# Calculated bulk modulus, shear modulus and volume per atom for crystals that contain cobalt

For 19 crystals that contain cobalt, the bulk modulus, shear modulus and volume per atom were computed at the PET-OMat-S level in UPET 0.3.1 and are listed here.

```
crystal              bulk modulus (GPa)  shear modulus (GPa)  volume per atom (Å³)
CoReP (Pnma)                      271.6               142.54                  11.9
Al3CoRu2 (Pmmm)                   186.7               103.91                  13.0
CoNi2Ru (C2/m)                    200.1               101.60                  11.6
Al3FeCo4 (Im-3m)                  176.2               100.48                  11.5
FeCoNi5Pt (Immm)                  195.6                93.33                  11.6
Fe2Co3NiO8 (R-3m)                 170.0                82.03                  10.0
CoOsSb4 (P2/m)                    110.5                71.48                  21.3
CoO (rock salt)                   162.8                68.99                   9.9
MnCoTe2S2 (Pm)                    114.8                61.57                  17.8
NbCoAg (Imma)                     156.5                60.26                  15.4
Cr2Co2SiGe (P-3m1)                170.1                59.44                  11.8
Al6Co3Ni2Ag (P-3m1)               146.0                55.74                  12.6
Co3Ni2Si10 (R-3m)                 157.1                55.17                  12.9
Al6Co3AgPt2 (P-3m1)               153.2                42.44                  13.5
CoPtSi2 (P2_1)                    190.2                38.72                  12.8
CoRu2Si6 (P-3m1)                  163.1                38.61                  14.5
Co5Ag6Au (P3m1)                   117.9                33.04                  15.1
CoNiCuAgSn4 (P2/m)                 85.1                24.89                  19.3
InCo2 (P6_3/mmc)                  131.9                23.10                  14.1
```

There was a general trend in the table for the volume per atom to be smaller when the bulk modulus was higher. An exception to this was found in CoReP compared with CoO: 271.6 GPa against 162.8 GPa for the bulk modulus, which is higher for CoReP, but 11.9 Å³ against 9.9 Å³ for the volume per atom, which is larger for CoReP. A similar bulk modulus did not mean a similar volume per atom: CoO had 162.8 GPa and 9.9 Å³, CoRu2Si6 had 163.1 GPa and 14.5 Å³. Averaged over the 3 crystals that contain iron, the volume per atom was 11.0 Å³. For the remaining crystals the mean was 14.2 Å³. CoOsSb4 came out with the largest volume per atom, 21.3 Å³, while CoO had the smallest volume per atom, 9.9 Å³.